Below are 6 crystals of space group P4_2/mnm that contain oxygen with their mean nearest-neighbour distance and density. The values come from calculations with r2SCAN, run in GPAW. Mean atomic mass is fixed by the formula. It is not an output of the calculations.

| crystal | mean atomic mass (u) | mean nearest-neighbour distance (Å) | density (g/cm³) |
|---|---|---|---|
| HfO2 | 70.16 | 2.0889 | 9.26 |
| Ta2CuO6 | 57.94 | 1.9862 | 8.42 |
| SnO2 | 50.24 | 2.0546 | 6.95 |
| GeO2 | 34.88 | 1.8796 | 6.20 |
| Nb2MoO6 | 41.97 | 2.0110 | 6.07 |
| SiO2 | 20.03 | 1.7667 | 4.22 |

- The largest value of the mean nearest-neighbour distance is 2.0889 Å, for HfO2. The smallest is 1.7667 Å, for SiO2.
- The mean atomic mass and the mean nearest-neighbour distance tend to rise together. A higher mean atomic mass mostly goes with a larger mean nearest-neighbour distance.
- One exception is Ta2CuO6. It has a higher mean atomic mass than SnO2 (57.94 u against 50.24 u), but a smaller mean nearest-neighbour distance (1.9862 Å against 2.0546 Å).
- Consider SiO2 1.7667 Å, GeO2 1.8796 Å, SnO2 2.0546 Å. One element goes down a group from each crystal to the next. The mean nearest-neighbour distance rises every time.